Computed work function and density of states near the Fermi level: films with (0001) faces

For this exercise we took 9 films with (0001) faces and calculated their work function and density of states near the Fermi level with r2SCAN, using the unnamed code. The results are in the table.

```
crystal         crystal structure                     film  work function (eV)  DOS within 0.2 eV of the Fermi level (states/eV per atom)
Ni3S2(0001)                   R32                    4.8 Å               5.398                                                       1.17
Cu3Sn(0001)              P6_3/mmc                    4.3 Å               4.460                                                       0.50
InAuSn(0001)                 R-3m                    7.6 Å               4.424                                                       0.50
Cu2Sn3(0001)             P6_3/mmc                   18.8 Å               4.386                                                       0.34
Pt2Si3(0001)             P6_3/mmc                   18.1 Å               4.281                                                       0.28
HfSn2(0001)                     –  13 Å, Sn at the surface               4.027                                                       0.50
Ti2O3(0001)                  R-3c                    9.3 Å               3.398                                                       1.00
Ti(0001)                   P6/mmm                    6.5 Å               3.382                                                       1.11
BaMo3Te3(0001)             P6_3/m                    6.8 Å               3.079                                                       0.95
```

The density of states near the Fermi level was highest for Ni3S2(0001) at 1.17 states/eV per atom and lowest for Pt2Si3(0001) at 0.28 states/eV per atom. We looked for a trend between the work function and the density of states near the Fermi level and did not find one in this table.